# Data on effective hole mass and mean nearest-neighbour distance for crystals that contain tin

The table below holds the effective hole mass and mean nearest-neighbour distance of 7 crystals that contain tin, obtained from PBE+D3 calculations performed in SIESTA 5.4.2.

\begin{tabular}{lrrr}
\hline
crystal & structure & hole mass (mₑ) & mean nearest-neighbour distance (Å) \\
\hline
Cs2SnPbBr5Cl & Amm2 & 0.10 & 3.100 \\
Cs2BaSnBr5Cl & Amm2 & 0.31 & 3.084 \\
Cs2CdSnBr5Cl & Amm2 & 0.24 & 2.976 \\
SnPbP2 & R3m & 0.41 & 2.597 \\
SrCaSn2O6 & Fm-3m & 1.05 & 2.219 \\
ZnSnO2 & P4mm & 0.99 & 2.089 \\
Mg2Zn4CdSnO8 & P1 & 1.88 & 2.024 \\
\hline
\end{tabular}

In most cases, the mean nearest-neighbour distance is smaller where the effective hole mass is larger. Compared with Cs2CdSnBr5Cl, Cs2BaSnBr5Cl has a larger effective hole mass, 0.31 mₑ against 0.24 mₑ, and nevertheless a larger mean nearest-neighbour distance, 3.084 Å against 2.976 Å. At the extremes of mean nearest-neighbour distance lie Cs2SnPbBr5Cl, with 3.100 Å, and Mg2Zn4CdSnO8, with 2.024 Å.